### A table of elastic constant C12 and longitudinal speed of sound for crystals of space group R-3m

Here we look at 17 crystals of space group R-3m. Their elastic constant C12 and longitudinal speed of sound were calculated with PBEsol, using SIESTA, and are given in the table. The mean atomic mass column is simply worked out from each formula.

\begin{tabular}{lrrr}
\hline
crystal & mean atomic mass (u) & C12 (GPa) & longitudinal speed of sound (km/s) \\
\hline
InP & 73 & 38.25 & 4.66 \\
Ba2PI & 108 & 17.66 & 3.35 \\
GaP & 50 & 43.10 & 5.91 \\
Pd3Bi2Te2 & 142 & 56.07 & 3.49 \\
BP & 21 & 67.65 & 11.21 \\
SrNiF6 & 33 & 58.93 & 5.19 \\
Li4IN & 28 & 29.06 & 4.86 \\
ZnAg3 & 97 & 89.39 & 4.01 \\
Lu2C & 121 & 53.22 & 3.60 \\
InPb & 161 & 36.24 & 2.25 \\
NaAsSe2 & 64 & 23.59 & 4.14 \\
Ge2SeS & 64 & 26.24 & 5.12 \\
NaBiSe2 & 97 & 24.16 & 3.46 \\
InAlN2 & 42 & 127.40 & 7.84 \\
TlPb & 206 & 32.81 & 2.04 \\
Mg2TeSe & 64 & 28.42 & 4.72 \\
ZnAu3 & 164 & 141.26 & 3.50 \\
\hline
\end{tabular}

In general, the mean atomic mass goes down as the longitudinal speed of sound goes up, although not in every case. GaP and Li4IN depart from this pattern. The longitudinal speed of sound is higher for GaP (5.91 km/s) than for Li4IN (4.86 km/s), yet the mean atomic mass of GaP, at 50 u, is higher than the 28 u found for Li4IN. The same thing happens with ZnAu3 and Ba2PI. Even though ZnAu3 has the higher longitudinal speed of sound, at 3.50 km/s versus 3.35 km/s, its mean atomic mass is higher: 164 u for ZnAu3 and 108 u for Ba2PI.